### Crystals that contain carbon: density of states near the Fermi level and formation energy

Listed are 7 crystals that contain carbon with their density of states near the Fermi level and formation energy, as calculated with PBE+D3 in CP2K 2026.2. The column for mean atomic mass reflects the formula alone, not the calculations.

| crystal | DOS within 0.2 eV of the Fermi level (states/eV per atom) | formation energy (eV/atom) | mean atomic mass (u) |
|---|---|---|---|
| GeSn2C (R3m) | 0.340 | 0.377 | 81 |
| La6ZnGeC2 (P4/mmm) | 0.912 | -0.168 | 100 |
| SiC (NiAs type) | 0.117 | 0.490 | 20 |
| Si2GeSnC2 (P3m1) | 0.124 | 0.463 | 45 |
| Si2GeC (R3m) | 0.093 | 0.366 | 35 |
| GePb2C (R3m) | 0.386 | 0.428 | 125 |
| SiC (rock salt) | 0.141 | 0.451 | 20 |

A higher density of states near the Fermi level tends to go with a higher mean atomic mass. SiC (rock salt) departs from this: its density of states near the Fermi level is higher than that of Si2GeC (0.141 states/eV per atom against 0.093 states/eV per atom), yet its mean atomic mass is lower (20 u against 35 u). Si2GeC has the lowest density of states near the Fermi level (0.093 states/eV per atom), and La6ZnGeC2 the highest (0.912 states/eV per atom).